The following table gives calculated lattice parameter c and band gap for 7 crystals of space group C2/m that contain silver. The calculations used vdW-DF-cx and were carried out with SIESTA 5.4.2.

| crystal | c (Å) | band gap (eV) |
|---|---|---|
| LaAgW2O8 | 7.3829 | 2.74 |
| YAgW2O8 | 7.1937 | 2.82 |
| AgAsBr4 | 7.0632 | 1.02 |
| AgSbCl4 | 6.9724 | 1.51 |
| Ag2CO3 | 6.7647 | 0.19 |
| Al3Cu3Ag2 | 5.6740 | 0.00 |
| AgAuPd2 | 4.8935 | 0.00 |

The mean band gap is 1.92 eV for the 3 crystals that contain oxygen and 0.63 eV for the rest of the table. In general, a larger lattice parameter c is accompanied by a larger band gap, with some exceptions. The tendency does not hold for LaAgW2O8 and YAgW2O8. Although the lattice parameter c of LaAgW2O8 is larger (7.3829 Å compared with 7.1937 Å), its band gap, 2.74 eV, is smaller than that of YAgW2O8, 2.82 eV.